Net spin moment per atom, formation energy and lattice parameter a for crystals of space group P-6m2 that contain tellurium

The table below gives calculated net spin moment per atom, formation energy and lattice parameter a for 6 crystals of space group P-6m2 that contain tellurium, obtained with PBE+D3(BJ) as implemented in VASP.

| crystal | net moment per atom (μB) | formation energy (eV/atom) | a (Å) |
|---|---|---|---|
| VInTe4 | 0.228 | −0.073 | 3.82 |
| VSbTe4 | 0.153 | −0.064 | 3.62 |
| VAlTe4 | 0.148 | −0.154 | 3.65 |
| VBiTe4 | 0.139 | −0.070 | 3.62 |
| VGaTe4 | 0.131 | −0.075 | 3.68 |
| ReTeSe | 0.104 | 0.073 | 3.40 |

The values of lattice parameter a span from 3.40 Å (ReTeSe) up to 3.82 Å (VInTe4). Crystals with a higher formation energy generally have a smaller lattice parameter a, although the pattern is not without exceptions.

VInTe4 and VAlTe4 go against this tendency. The formation energy of VInTe4 is higher (−0.073 eV/atom compared with −0.154 eV/atom), but its lattice parameter a, at 3.82 Å, is larger than the 3.65 Å of VAlTe4. The entries VAlTe4 3.65 Å, VGaTe4 3.68 Å, VInTe4 3.82 Å differ in a single element, taken from successive rows of one group. Going down the group, the lattice parameter a increases each time.